For 15 crystals of space group P2/m, the table gives density and mean nearest-neighbour distance. The values come from r2SCAN calculations run in VASP. The mean atomic mass is not a calculated result. It follows from the formula.

| crystal | density (g/cm³) | mean atomic mass (u) | mean nearest-neighbour distance (Å) |
|---|---|---|---|
| Ta2WMoCN | 14.2 | 111 | 2.1363 |
| Zr2CrMo5N8 | 8.3 | 52 | 2.1492 |
| ScAl2In3N6 | 6.6 | 44 | 2.1745 |
| Ca5ZnO6 | 3.8 | 30 | 2.3309 |
| ZrTi2MoC4 | 6.3 | 41 | 2.1868 |
| Al5Cu2Ru3 | 7.1 | 57 | 2.5466 |
| Y3Sc2InN6 | 5.8 | 46 | 2.3292 |
| Li4CrFe3O8 | 4.3 | 23 | 2.0429 |
| TiV3O8 | 4.6 | 27 | 1.9073 |
| Zr6HfTiN8 | 7.9 | 55 | 2.2524 |
| Mg6ZnCdO8 | 4.8 | 28 | 2.1075 |
| ScGa2InN4 | 6.9 | 44 | 2.1613 |
| Y3Sc2BN6 | 4.9 | 38 | 2.1505 |
| Sn4Te2SeS | 6.1 | 105 | 3.0085 |
| HfNb2VN4 | 9.2 | 59 | 2.1679 |

The highest density in the table belongs to Ta2WMoCN, at 14.2 g/cm³, and the lowest to Ca5ZnO6, at 3.8 g/cm³. Crystals with a higher density mostly have a higher mean atomic mass as well. Compare Zr2CrMo5N8 with Sn4Te2SeS. Zr2CrMo5N8 has the higher density, 8.3 g/cm³ against 6.1 g/cm³, and still its mean atomic mass of 52 u is lower than the 105 u of Sn4Te2SeS. More space per atom accounts for the difference. With 28.728 Å³ per atom against 10.313 Å³ for Zr2CrMo5N8, Sn4Te2SeS ends up less dense, although its atoms are heavier. Likewise, ZrTi2MoC4 has a higher density than Y3Sc2InN6, 6.3 g/cm³ compared with 5.8 g/cm³, while its mean atomic mass is lower, with 41 u for ZrTi2MoC4 and 46 u for Y3Sc2InN6. Y3Sc2InN6 has heavier atoms than ZrTi2MoC4, yet it is less dense because they take up more room, with a volume per atom of 13.363 Å³ against 10.871 Å³. Density is mean atomic mass over volume per atom, so the extra volume outweighs the extra mass. A mean density of 9.6 g/cm³ holds for the 3 crystals that contain molybdenum, against 6.0 g/cm³ for the rest.